**The electron affinity and ionisation energy of sheets that contain sulfur**

Calculations with HSE06@PBE in GPAW give the electron affinity and ionisation energy of 11 sheets that contain sulfur, collected in the table. The crystal structures were relaxed beforehand with PBE+D3(BJ).

```
crystal                      form  electron affinity (eV)  ionisation energy (eV)
Pd3P2S8                  3 layers                    4.50                   7.138
SnSeS                    3 layers                    5.12                   6.542
GaS        turned 180°, S over Ga                    3.63                   6.455
In2S3                    2 layers                    5.77                   7.360
WSeS                     3 layers                    3.57                   5.115
Bi2S2O                   2 layers                    4.34                   5.221
PtSnSe2S2                3 layers                    4.78                   5.801
SnS2                     4 layers                    4.99                   7.178
MoS2                     2 layers                    3.86                   5.622
Bi4Se5S                  2 layers                    4.93                   5.791
HfS2                     2 layers                    4.82                   6.873
```

The ionisation energy spans from 5.115 eV for WSeS to 7.360 eV for In2S3. In most cases, the ionisation energy is higher where the electron affinity is larger. Bi4Se5S departs from this trend: its electron affinity of 4.93 eV exceeds the 4.50 eV of Pd3P2S8, yet its ionisation energy of 5.791 eV is lower than the 7.138 eV of Pd3P2S8. A further exception is Bi2S2O: its electron affinity is larger than that of GaS (4.34 eV against 3.63 eV), yet its ionisation energy is lower (5.221 eV against 6.455 eV). The mean ionisation energy is 5.812 eV among the 4 crystals that contain selenium and 6.550 eV among the others. GaS (electron affinity 3.63 eV, ionisation energy 6.455 eV) and WSeS (electron affinity 3.57 eV, ionisation energy 5.115 eV) match in electron affinity but not in ionisation energy.